Data set of density and lattice parameter a for crystals of space group I-42m that contain selenium

The density and lattice parameter a given here for 15 crystals of space group I-42m that contain selenium were obtained by calculation, using SevenNet-0 as implemented in SevenNet 0.13.0.

| crystal | density (g/cm³) | a (Å) |
|---|---|---|
| Ag2HgGeSe4 | 6.027 | 6.00 |
| ZrAl2PbSe6 | 5.981 | 6.72 |
| ZrHf2TiSe8 | 6.702 | 6.48 |
| MnGa2Se4 | 4.738 | 5.55 |
| Cu2ZnSnSe4 | 5.444 | 5.75 |
| ZrZnCu2Se4 | 5.206 | 5.78 |
| Ga2NiSe4 | 5.089 | 5.46 |
| GaInTl2Se4 | 6.540 | 8.26 |
| MnCu2SnSe4 | 5.279 | 5.81 |
| Zr3HfSe8 | 6.309 | 6.56 |
| BaZrAl2Se6 | 5.262 | 6.79 |
| Cu2HgSnSe4 | 6.198 | 5.93 |
| ZnCu2PbSe4 | 5.988 | 5.83 |
| TiZnCu2Se4 | 5.079 | 5.67 |
| CdCu2SnSe4 | 5.517 | 5.91 |

Of all crystals in the table, GaInTl2Se4 has the largest lattice parameter a (8.26 Å) and Ga2NiSe4 the smallest (5.46 Å). Crystals with a higher density mostly have a larger lattice parameter a as well, though not in every case. Compare Cu2HgSnSe4 with BaZrAl2Se6. Although Cu2HgSnSe4 has the higher density (6.198 g/cm³, against 5.262 g/cm³ for BaZrAl2Se6), its lattice parameter a of 5.93 Å is smaller than the 6.79 Å of BaZrAl2Se6. For the 7 crystals in the table that contain copper, the lattice parameter a averages 5.81 Å, while the remaining crystals average 6.48 Å.